The table lists the lattice parameter a and elastic constant C13 of 6 crystals of space group R32 that contain aluminium. All values were calculated with PET-OMAD-S in UPET.

\begin{tabular}{lrr}
\hline
crystal & a (Å) & C13 (GPa) \\
\hline
AlInS3 & 6.3228 & 55.7 \\
Al2Ru3Mo3 & 6.8982 & 174.8 \\
Al2W3Mo3 & 6.9831 & 162.9 \\
Ta3Al2W3 & 7.1360 & 154.4 \\
Nb3Al2W3 & 7.1374 & 143.7 \\
Ta3Nb3Al2 & 7.2814 & 125.0 \\
\hline
\end{tabular}

The lattice parameter a ranges from 6.3228 Å for AlInS3 to 7.2814 Å for Ta3Nb3Al2. A crystal's lattice parameter a gives no clear hint of its elastic constant C13 in this set.